The table lists the band gaps of 12 crystals that contain copper, calculated with HSE06 in VASP 6.6.1. The structures used here come from an earlier relaxation with r2SCAN. The mean atomic mass follows directly from the composition and is not a calculated quantity.

| crystal | band gap (eV) | mean atomic mass (u) |
|---|---|---|
| AlGaCu2Te4 (I-4) | 1.574 | 92 |
| ZnCu2SiTe4 (Aem2) | 0.000 | 91 |
| GaCuHg2S4 (Ama2) | 0.859 | 83 |
| Cu5Au3O4 (C2) | 1.603 | 81 |
| ZnCdCu4Ge2Se8 (Amm2) | 0.841 | 76 |
| NbCu3Te2S2 (Cmm2) | 1.753 | 75 |
| ZrZnCu2Se4 (I-4) | 1.843 | 75 |
| CuGeAsSe (R3m) | 0.000 | 73 |
| Ba2Cu2O3 (C2/m) | 3.550 | 64 |
| Cu4SiGe (Imma) | 0.000 | 59 |
| Cu6BiPS8 (F-43m) | 0.000 | 55 |
| Na2CuPS4 (I-4) | 3.416 | 34 |

There is no clear relation between band gap and mean atomic mass in this table. Crystals that contain germanium, 3 in total, average 0.280 eV in band gap. The remaining crystals average 1.622 eV.